# Crystals that contain tin, calculated density of states near the Fermi level and net spin moment per atom

Below are density of states near the Fermi level and net spin moment per atom for 12 crystals that contain tin. These are calculated values, obtained with PBEsol in VASP.

```json
[
  {"crystal": "Ce3Sn (Cu3Au type)", "DOS within 0.2 eV of the Fermi level (states/eV per atom)": 3.01, "net moment per atom (μB)": 0.48},
  {"crystal": "CoRu2Sn (Heusler)", "DOS within 0.2 eV of the Fermi level (states/eV per atom)": 1.62, "net moment per atom (μB)": 0.67},
  {"crystal": "HoOs2Sn2 (I4/mmm)", "DOS within 0.2 eV of the Fermi level (states/eV per atom)": 1.49, "net moment per atom (μB)": 0.72},
  {"crystal": "Co2AgSn (F-43m)", "DOS within 0.2 eV of the Fermi level (states/eV per atom)": 1.40, "net moment per atom (μB)": 0.67},
  {"crystal": "InNi3Pd3Sn (Pmm2)", "DOS within 0.2 eV of the Fermi level (states/eV per atom)": 1.14, "net moment per atom (μB)": 0.18},
  {"crystal": "CoAgPdSn (Pm)", "DOS within 0.2 eV of the Fermi level (states/eV per atom)": 0.89, "net moment per atom (μB)": 0.32},
  {"crystal": "Mn6ZnSnC2 (P4/mmm)", "DOS within 0.2 eV of the Fermi level (states/eV per atom)": 0.80, "net moment per atom (μB)": 0.82},
  {"crystal": "In2CoAu4Sn (Pmm2)", "DOS within 0.2 eV of the Fermi level (states/eV per atom)": 0.79, "net moment per atom (μB)": 0.23},
  {"crystal": "Mn6InSnC2 (P4/mmm)", "DOS within 0.2 eV of the Fermi level (states/eV per atom)": 0.79, "net moment per atom (μB)": 0.74},
  {"crystal": "MnSn (P2_13)", "DOS within 0.2 eV of the Fermi level (states/eV per atom)": 0.56, "net moment per atom (μB)": 1.10},
  {"crystal": "Ca2RuSnO6 (I4/m)", "DOS within 0.2 eV of the Fermi level (states/eV per atom)": 0.50, "net moment per atom (μB)": 0.20},
  {"crystal": "Sc2CoSnO6 (P-6m2)", "DOS within 0.2 eV of the Fermi level (states/eV per atom)": 0.24, "net moment per atom (μB)": 0.33}
]
```

For these crystals, the net spin moment per atom and the density of states near the Fermi level appear unrelated. The 3 crystals that contain manganese have a mean net spin moment per atom of 0.89 μB. The others have a mean of 0.42 μB. These calculations do not tell us whether each crystal can be made. Some of them exist only on paper.